Here are 7 crystals of four elements with their volume per atom, density of states near the Fermi level and Fermi velocity. The values come from AM05 calculations run in VASP. The mean atomic mass column isn't a calculated result. It follows directly from the formula.

```
crystal,structure,volume per atom (Å³),DOS within 0.2 eV of the Fermi level (states/eV per atom),mean Fermi velocity (×10⁵ m/s),mean atomic mass (u)
TiNbCN,P4/mmm,10.2,0.38,7.253,41.70
MnAlNiSn,F-43m,14.9,0.75,2.828,64.83
TiAlWMo,F-43m,15.2,1.03,2.520,88.66
GeSnPbC,P3m1,22.3,0.50,6.776,102.64
AlAgPtRu,F-43m,14.5,0.92,3.334,107.75
NbAlNiRu,P4mm,13.7,0.86,3.450,69.91
ZrMoCN,R3m,11.0,0.36,5.084,53.30
```

GeSnPbC has the largest volume per atom in the table at 22.3 Å³, and TiNbCN the smallest at 10.2 Å³. Crystals with a larger volume per atom mostly have a higher mean atomic mass as well, though not in every case. TiAlWMo and AlAgPtRu go against this. TiAlWMo has the larger volume per atom of the two (15.2 Å³ against 14.5 Å³), yet its mean atomic mass is lower: 88.66 u against 107.75 u.

Keep in mind that some of these crystals exist only on paper. Calculations of this kind don't show which ones can be made.